**Computed birefringence, volume per atom, formation energy and density for a set of crystals that contain fluorine**

The table below collects the birefringence, volume per atom, formation energy and density of 6 crystals that contain fluorine, all of which were calculated with LDA in VASP.

| crystal | birefringence, extraordinary less ordinary index | volume per atom (Å³) | formation energy (eV/atom) | density (g/cm³) |
|---|---|---|---|---|
| LiF (rock salt) | 0.000 | 7.469 | -3.1992 | 2.884 |
| LiF (wurtzite) | 0.004 | 9.267 | -3.1502 | 2.324 |
| LiF (zinc blende) | 0.000 | 9.314 | -3.1382 | 2.312 |
| CsKH2F4 (I422) | -0.009 | 14.751 | -2.4907 | 3.518 |
| CsCdF3 (cubic perovskite) | 0.000 | 16.959 | -2.6483 | 5.920 |
| BaCaCl2F2 (P4mm) | -0.019 | 18.718 | -3.4691 | 4.233 |

Looking across the table, the volume per atom is mostly smaller where the birefringence is higher, even if this does not hold for every pair of crystals. An exception can be seen in LiF (wurtzite) compared with LiF (rock salt), since LiF (wurtzite) has a higher birefringence (0.004 as opposed to 0.000) but a larger volume per atom (9.267 Å³ as opposed to 7.469 Å³). For the 3 crystals that contain lithium, the birefringence averages 0.001, whereas for the remaining crystals it averages -0.009.